For 7 crystals that contain oxygen, the table gives the band gaps as we calculate them with PBE, using VASP. A relaxation with PBEsol provides the crystal structures for these calculations. We take the mean atomic mass from the formula, not from the calculations.

| crystal | structure | band gap (eV) | mean atomic mass (u) |
|---|---|---|---|
| TiWO4 | Pnc2 | 0.000 | 49.28 |
| Ti3VO8 | Immm | 0.000 | 26.88 |
| Sb2O5 | Cmcm | 0.494 | 46.22 |
| KNbO3 | P4mm | 1.562 | 36.00 |
| YTaO4 | P-4m2 | 2.385 | 55.64 |
| SiGeO4 | Imm2 | 2.897 | 27.45 |
| Si2SnO6 | C2 | 3.407 | 30.10 |

We find no clear link between mean atomic mass and band gap here.